For 8 point defects in crystals that contain fluorine, the gap between filled and empty levels, change in volume per atom and substitution energy were calculated with PBEsol in the unnamed plane-wave code and collected in the table below.

```
crystal,crystal structure,defect,gap between filled and empty levels (eV),change in volume (%),substitution energy (eV)
PH4F,P6_3mc,"Se-doped, cell of 36 atoms",0.00,7.721,4.9
K2NaAlF6,Fm-3m,"Zn-doped, cell of 40 atoms",0.00,1.702,8.0
RbKAl2F8,Cmmm,"Si-doped, cell of 24 atoms",0.00,3.829,5.5
PaNa3F8,I4/mmm,"Sr-doped, cell of 24 atoms",0.00,4.852,-1.9
Li4Co3OF8,Cm,"Fe-doped, cell of 48 atoms",0.05,0.355,-0.6
CsHClF,Ima2,"Se-doped, cell of 32 atoms",0.52,0.033,3.2
MgInAg2F7,Imma,"Al-doped, cell of 44 atoms",1.24,-2.719,-4.3
Cs2SiF6,Fm-3m,"Ge-doped, cell of 36 atoms",6.62,0.828,3.6
```

The largest change in volume per atom in the table belonged to Se-doped PH4F (7.721 %), the smallest to Al-doped MgInAg2F7 (-2.719 %). A larger change in volume per atom tended to go with a smaller gap between filled and empty levels in this table. Not every pair followed it. Ge-doped Cs2SiF6 had a larger change in volume per atom than Se-doped CsHClF (0.828 % against 0.033 %), but a gap between filled and empty levels of 6.62 eV, which was larger than the 0.52 eV of Se-doped CsHClF. Each defect was neutral, and its energy was referenced to the pure elements with which atoms were exchanged.